### Calculated maximum atomic spin moment and maximum gap near the Fermi level of point defects in crystals that contain sulfur

Listed below are the maximum atomic spin moment and maximum gap near the Fermi level of 7 point defects in crystals that contain sulfur. None of the values is taken from experiment: each was calculated with PBEsol, with GPAW used for the runs. The calculations were performed on structures previously relaxed with r2SCAN.

```json
[
  {"crystal": "NaLi3S2", "crystal structure": "Fd-3m", "defect": "F interstitial, cell of 25 atoms", "max. spin moment of an atom (μB)": 0.093, "max. gap near the Fermi level (eV)": 3.1},
  {"crystal": "SnS2", "crystal structure": "Fd-3m", "defect": "6.25% Mg", "max. spin moment of an atom (μB)": 0.170, "max. gap near the Fermi level (eV)": 1.0},
  {"crystal": "NbS2I2", "crystal structure": "–", "defect": "8.33% Te, sheet", "max. spin moment of an atom (μB)": 0.285, "max. gap near the Fermi level (eV)": 1.0},
  {"crystal": "Mg2SeS", "crystal structure": "R3m", "defect": "Mg vacancy (next to 3 S and 1 Se), cell of 31 atoms", "max. spin moment of an atom (μB)": 0.304, "max. gap near the Fermi level (eV)": 2.3},
  {"crystal": "MgSc2S4", "crystal structure": "spinel", "defect": "Ti-doped, cell of 28 atoms", "max. spin moment of an atom (μB)": 0.577, "max. gap near the Fermi level (eV)": 1.0},
  {"crystal": "CuInS2", "crystal structure": "I-42d", "defect": "W-doped, cell of 40 atoms", "max. spin moment of an atom (μB)": 0.591, "max. gap near the Fermi level (eV)": 0.3},
  {"crystal": "CdS", "crystal structure": "zinc blende", "defect": "Fe-doped, cell of 32 atoms", "max. spin moment of an atom (μB)": 3.207, "max. gap near the Fermi level (eV)": 0.8}
]
```

Of the crystals listed, Fe-doped CdS has the largest maximum atomic spin moment (3.207 μB), while the F interstitial in NaLi3S2 has the smallest maximum atomic spin moment (0.093 μB). As a rule, though not without exceptions, the maximum gap near the Fermi level is smaller for those crystals whose maximum atomic spin moment is larger. An exception to this is found in the Mg vacancy in Mg2SeS and SnS2 with 6.25% Mg. The maximum atomic spin moment of the Mg vacancy in Mg2SeS is larger (0.304 μB against 0.170 μB), yet its maximum gap near the Fermi level is larger, at 2.3 eV compared with 1.0 eV.